**Mean nearest-neighbour distance and surface energy of films with (100) faces that contain selenium**

Below are mean nearest-neighbour distance and surface energy of 9 films with (100) faces that contain selenium. All values were calculated in UPET with PET-OMat-S+D3(BJ).

| crystal | crystal structure | film | mean nearest-neighbour distance (Å) | surface energy (J/m²) |
|---|---|---|---|---|
| In4Se3(100) | Pnnm | 12.1 Å | 2.78 | 0.45 |
| Hg3Te2Se(100) | I-4m2 | 6.8 Å | 2.74 | 0.29 |
| Hg5Te3Se2(100) | C2 | 20.5 Å | 2.67 | 0.37 |
| Cd5Te2Se3(100) | Imm2 | 6.8 Å | 2.66 | 0.42 |
| MgCd2Se3(100) | I-4m2 | 10.7 Å | 2.59 | 0.52 |
| GaInAg2Se4(100) | I-4 | 12.0 Å | 2.47 | 0.72 |
| Zn4CdSe5(100) | I-4m2 | 6.1 Å | 2.45 | 0.55 |
| ZnCd2SeS2(100) | Imm2 | 8.1 Å | 2.39 | 0.54 |
| Zn2SeS(100) | Pmn2_1 | 5.8 Å | 2.32 | 0.57 |

At 0.72 J/m², the surface energy of GaInAg2Se4(100) is the highest surface energy in the table. At 0.29 J/m², that of Hg3Te2Se(100) is the lowest surface energy. As the surface energy rises, the mean nearest-neighbour distance mostly falls.

The trend does not hold for In4Se3(100) and Hg5Te3Se2(100). In4Se3(100) has the higher surface energy, 0.45 J/m² against 0.37 J/m², but its mean nearest-neighbour distance is larger, 2.78 Å against 2.67 Å. For the 3 crystals that contain tellurium, the surface energy averages 0.36 J/m². The remaining crystals average 0.56 J/m².